Exercise on crystals that contain copper: bulk modulus, Fermi velocity and shear modulus

Using the unnamed code at the PBEsol level, we computed the bulk modulus, Fermi velocity and shear modulus of 12 crystals that contain copper. The table collects these results.

```json
[
  {"crystal": "CuIr", "structure": "Pmmn", "bulk modulus (GPa)": 246, "mean Fermi velocity (×10⁵ m/s)": 2.83, "shear modulus (GPa)": 94.58},
  {"crystal": "Nb2CuRu", "structure": "Cmmm", "bulk modulus (GPa)": 218, "mean Fermi velocity (×10⁵ m/s)": 4.54, "shear modulus (GPa)": 62.19},
  {"crystal": "TiAlCuPt", "structure": "F-43m", "bulk modulus (GPa)": 180, "mean Fermi velocity (×10⁵ m/s)": 2.64, "shear modulus (GPa)": 44.20},
  {"crystal": "AlCoCu", "structure": "I4mm", "bulk modulus (GPa)": 175, "mean Fermi velocity (×10⁵ m/s)": 3.76, "shear modulus (GPa)": 81.02},
  {"crystal": "AlCoCu2", "structure": "P4mm", "bulk modulus (GPa)": 173, "mean Fermi velocity (×10⁵ m/s)": 3.62, "shear modulus (GPa)": 53.89},
  {"crystal": "TiCuAgRu", "structure": "P4mm", "bulk modulus (GPa)": 170, "mean Fermi velocity (×10⁵ m/s)": 3.79, "shear modulus (GPa)": 62.75},
  {"crystal": "AlNiCu2", "structure": "F-43m", "bulk modulus (GPa)": 169, "mean Fermi velocity (×10⁵ m/s)": 8.11, "shear modulus (GPa)": 40.95},
  {"crystal": "TaAlCu2", "structure": "P4/mmm", "bulk modulus (GPa)": 169, "mean Fermi velocity (×10⁵ m/s)": 5.99, "shear modulus (GPa)": 71.36},
  {"crystal": "Zn2NiCu", "structure": "Pmmm", "bulk modulus (GPa)": 153, "mean Fermi velocity (×10⁵ m/s)": 6.67, "shear modulus (GPa)": 52.31},
  {"crystal": "AlCu2", "structure": "I4/mmm", "bulk modulus (GPa)": 146, "mean Fermi velocity (×10⁵ m/s)": 10.31, "shear modulus (GPa)": 44.05},
  {"crystal": "Al3Cu", "structure": "Cu3Au type", "bulk modulus (GPa)": 101, "mean Fermi velocity (×10⁵ m/s)": 12.04, "shear modulus (GPa)": 39.50},
  {"crystal": "ZnCuS2", "structure": "P3m1", "bulk modulus (GPa)": 86, "mean Fermi velocity (×10⁵ m/s)": 4.03, "shear modulus (GPa)": 27.25}
]
```

Crystals with a higher Fermi velocity mostly have a lower bulk modulus, although this is a tendency rather than a strict rule. Compare AlNiCu2 with ZnCuS2. Although AlNiCu2 has the higher Fermi velocity of the two (8.11 ×10⁵ m/s against 4.03 ×10⁵ m/s), its bulk modulus of 169 GPa is higher than the 86 GPa of ZnCuS2. The Fermi velocity ranges from 2.64 ×10⁵ m/s for TiAlCuPt to 12.04 ×10⁵ m/s for Al3Cu.